**Calculated Fermi velocity and net spin moment per atom for crystals of three elements**

For 11 crystals of three elements, the Fermi velocity and net spin moment per atom were calculated with LDA, using FLEUR MaX-R8.1. The results are collected in the table that follows. Unlike the other columns, the mean atomic mass was not calculated but derived from each formula.

```
crystal	structure	mean Fermi velocity (×10⁵ m/s)	mean atomic mass (u)	net moment per atom (μB)
HfTa2Fe	P4/mmm	3.5	149.06	0.102
ZrTa2Fe	P4/mmm	3.3	127.24	0.110
Ta2MnFe	P4/mmm	3.4	118.17	0.150
ScTa2Fe	P4/mmm	2.8	115.68	0.132
MnCrGe2	Heusler	3.0	63.05	0.588
AlCo2Mo	Heusler	2.0	60.20	0.432
AlFe2Mo	Heusler	1.9	58.66	0.175
FeCoNi2	C2/m	2.6	58.04	1.253
Fe2CoNi	P4/mmm	2.1	57.33	1.127
CoNiSi	half-Heusler	2.2	48.57	0.219
Fe2CO	R-3m	1.9	34.92	0.914
```

Of all the entries, FeCoNi2 shows the largest net spin moment per atom and HfTa2Fe the smallest: 1.253 μB against 0.102 μB. A higher mean atomic mass usually goes along with a smaller net spin moment per atom, although the pattern is not strict. One departure from the rule concerns MnCrGe2 and AlFe2Mo. Although MnCrGe2 has the higher mean atomic mass (63.05 u, compared with 58.66 u), its net spin moment per atom of 0.588 μB is larger than the 0.175 μB of AlFe2Mo.